**Minimum direct gap and volume per atom computed for crystals that contain caesium**

Listed below are the minimum direct gap and volume per atom of 16 crystals that contain caesium, as calculated using r2SCAN and the unnamed code.

```
crystal             structure  minimum direct gap (eV)  volume per atom (Å³)
CsNaPdI2Br4             I-4m2                    0.859                 34.83
Cs2RbInF6               Fm-3m                    6.595                 21.19
CsLiWO4                 F-43m                    5.059                 21.48
Cs2AgBiCl6              Fm-3m                    3.184                 31.63
CsRb4Ca2As3            I4/mmm                    0.337                 36.69
Cs4HfGeCl12              R-3m                    3.030                 31.37
Cs2PtI3F3                Fmm2                    1.009                 34.32
Cs2NaInF6               Fm-3m                    6.548                 17.55
Cs2SnI6                 Fm-3m                    0.459                 46.10
Cs3K2AgSb2               R-3m                    1.829                 41.85
CsKTl2O2                  P-1                    1.805                 26.59
Cs2InTlF6               Fm-3m                    5.143                 21.14
Cs2O                     Pnma                    2.168                 30.98
Cs2Se                P6_3/mmc                    2.548                 41.80
Cs2AlAgCl6              Fm-3m                    2.887                 26.80
CsTaO3       cubic perovskite                    2.268                 13.89
```

As a rule, though not without exceptions, crystals whose minimum direct gap is larger have a smaller volume per atom. Not all crystals follow this pattern. The minimum direct gap is larger for CsLiWO4 (5.059 eV) than for CsTaO3 (2.268 eV), whereas the volume per atom of CsLiWO4 (21.48 Å³) is larger than that of CsTaO3 (13.89 Å³). Cs2AgBiCl6 and CsKTl2O2 likewise do not follow the tendency. With 3.184 eV, the minimum direct gap of Cs2AgBiCl6 is larger than the 1.805 eV of CsKTl2O2, but its volume per atom (31.63 Å³) is larger than that of CsKTl2O2 (26.59 Å³).